Mean nearest-neighbour distance, elastic constant C12 and elastic constant C33 of crystals that contain fluorine

We calculated the mean nearest-neighbour distance, elastic constant C12 and elastic constant C33 of 16 crystals that contain fluorine. The method was SevenNet-l3i5+D3(BJ). The calculations ran in SevenNet. Note the difference between the columns. The mean atomic mass follows from the formula, not from the calculations.

```
crystal,structure,mean nearest-neighbour distance (Å),C12 (GPa),C33 (GPa),mean atomic mass (u)
K2CdCl2F2,P4/mmm,2.5531,14.07,22.87,43
K2CdBr2F2,P4/mmm,2.6017,16.31,23.16,55
Na2InH4O4F,P4/nmm,1.3665,31.94,30.01,21
K2CdI2F2,P4/mmm,2.6658,19.05,32.27,69
BaHgAsF,P4/nmm,2.7534,42.77,51.69,108
Na5Cl4F,I4/mmm,2.5612,24.31,70.64,28
CsRbF2,P4/mmm,3.0652,36.49,73.75,64
YAgF4,R-3m,2.2933,61.16,84.65,45
LiCd5O3F5,R3m,2.1547,62.62,92.76,51
Li2SbOF5,P3_1,1.9346,28.08,109.09,27
Li2TaOF5,P3_1,1.9343,28.69,114.96,34
Li3AgF4,R-3m,2.0700,49.39,153.99,26
HgF,I4/mmm,2.1940,31.12,161.85,110
LaH2F,P6/mmm,2.3315,63.38,288.47,40
LaScF6,P-3m1,2.2215,78.17,305.14,37
LuScF6,P-3m1,2.1451,62.71,333.61,42
```

The elastic constant C12 and the elastic constant C33 tend to rise together. There may be exceptions. The tendency does not hold for BaHgAsF and Li2SbOF5. The elastic constant C12 of BaHgAsF is 42.77 GPa, that of Li2SbOF5 is 28.08 GPa. The elastic constant C33 of BaHgAsF is 51.69 GPa, that of Li2SbOF5 is 109.09 GPa, so it is lower for BaHgAsF. YAgF4 and HgF are another exception. YAgF4 has the higher elastic constant C12, with 61.16 GPa against 31.12 GPa. Yet its elastic constant C33 of 84.65 GPa is lower than that of HgF, which is 161.85 GPa. LiCd5O3F5 (62.62 GPa) and LuScF6 (62.71 GPa) are close in elastic constant C12. In elastic constant C33 they are far apart, at 92.76 GPa and 333.61 GPa. The elastic constant C33 rises steadily in the series K2CdCl2F2 22.87 GPa, K2CdBr2F2 23.16 GPa, K2CdI2F2 32.27 GPa. Here one element is replaced by heavier members of its group. Group the crystals by whether they contain potassium. There are 3 that do, with a mean elastic constant C33 of 26.10 GPa. The others have a mean elastic constant C33 of 143.89 GPa.